# Calculated formation energy, density and minimum direct gap of crystals that contain cadmium

The values in this table are calculated formation energy, density and minimum direct gap for 9 crystals that contain cadmium, obtained with r2SCAN+rVV10 as implemented in the unnamed code.

| crystal | formation energy (eV/atom) | density (g/cm³) | minimum direct gap (eV) |
|---|---|---|---|
| CdSO4 (Pmn2_1) | -1.6030 | 4.82 | 4.39 |
| HfCdO3 (R-3) | -2.8040 | 8.66 | 3.72 |
| Mg2ZnCdO4 (P4/mmm) | -2.1128 | 5.72 | 3.07 |
| Be4CdSe2S3 (R3m) | -0.9951 | 3.86 | 2.54 |
| HfCdN2 (I4_1/amd) | -0.9819 | 10.51 | 2.13 |
| MgCdTe2 (Cm) | -0.7656 | 4.78 | 2.00 |
| CdSnO3 (R-3) | -1.7102 | 7.20 | 1.90 |
| MgCdTe2 (R3m) | -0.7678 | 4.79 | 1.85 |
| CdS (wurtzite) | -0.8406 | 4.79 | 1.61 |

The highest formation energy in the table belongs to MgCdTe2 (Cm), at -0.7656 eV/atom, and the lowest to HfCdO3, at -2.8040 eV/atom. Where the formation energy is higher, the minimum direct gap is mostly smaller. Compare CdSO4 and Mg2ZnCdO4: the formation energy is -1.6030 eV/atom for CdSO4 and -2.1128 eV/atom for Mg2ZnCdO4, while the minimum direct gap is 4.39 eV and 3.07 eV. So the crystal with the higher formation energy here has the larger minimum direct gap.